### Calculated formation energy and volume per atom for a set of crystals that contain oxygen

The formation energy and volume per atom of 11 crystals that contain oxygen were determined by SevenNet-0 calculations in SevenNet and are presented below.

```
crystal       structure  formation energy (eV/atom)  volume per atom (Å³)
LuAlO3             Imma                     −3.3486                  10.1
ZrTi3O8            C222                     −3.1361                  12.5
ZrTiO4           Pmc2_1                     −3.1315                  19.1
ScNbO4           Cmc2_1                     −2.9327                  13.3
CaTi2PbSO5         Amm2                     −2.5060                  15.2
ZrSnO4         I4_1/amd                     −2.2965                  13.7
LaAg2SbSe2O2       P4mm                     −1.2923                  19.9
GaCd2AgO4          Aem2                     −1.1010                  15.6
GeC2O6             C222                     −1.0267                  10.7
Cu2PbO2            C2/c                     −0.7259                  15.5
IrO2               Pa-3                     −0.7145                  10.0
```

- The highest formation energy in the table, −0.7145 eV/atom, belongs to IrO2, and the lowest, −3.3486 eV/atom, to LuAlO3.
- For the crystals listed, the volume per atom shows no evident dependence on the formation energy.
- Cu2PbO2 and IrO2 are almost identical in formation energy, with −0.7259 eV/atom and −0.7145 eV/atom, but differ markedly in volume per atom: 15.5 Å³ against 10.0 Å³.